Calculations with PW91 in SIESTA have now been completed for 8 films that contain phosphorus, and the table presents the resulting ionisation energy, minimum direct gap and electron affinity. The geometries were not relaxed in the present calculations. They had been relaxed earlier with PBE.

| crystal | crystal structure | film | ionisation energy (eV) | minimum direct gap (eV) | electron affinity (eV) |
|---|---|---|---|---|---|
| GaInP2(11-20) | R3m | 4.1 Å | 5.42 | 2.09 | 3.47 |
| ZnP2O6(001) | C2/c | 7.1 Å | 6.63 | 2.07 | 4.56 |
| AlP(110) | zinc blende | 9.7 Å | 5.61 | 1.29 | 4.58 |
| SrCd2P2(0001) | P-3m1 | 7.3 Å | 4.22 | 0.81 | 3.41 |
| CoP2(010) | P2_1/c | 5.5 Å | 5.20 | 0.57 | 4.83 |
| InBPN(11-20) | P3m1 | 6.8 Å | 4.82 | 0.54 | 4.28 |
| BaCuP(11-20) | P6_3/mmc | 8.5 Å | 2.56 | 0.52 | 2.03 |
| AlGa2SbP2(11-20) | P3m1 | 6.1 Å | 5.02 | 0.29 | 4.74 |

The table shows a tendency for minimum direct gap and ionisation energy to increase together, though not without exceptions. This does not hold for SrCd2P2(0001) and AlGa2SbP2(11-20). The minimum direct gap is 0.81 eV for SrCd2P2(0001) and 0.29 eV for AlGa2SbP2(11-20), while the ionisation energy is 4.22 eV and 5.02 eV, so the ionisation energy of SrCd2P2(0001) is lower. At the upper end of the range, GaInP2(11-20) reaches a minimum direct gap of 2.09 eV. At the lower end stands AlGa2SbP2(11-20), with 0.29 eV.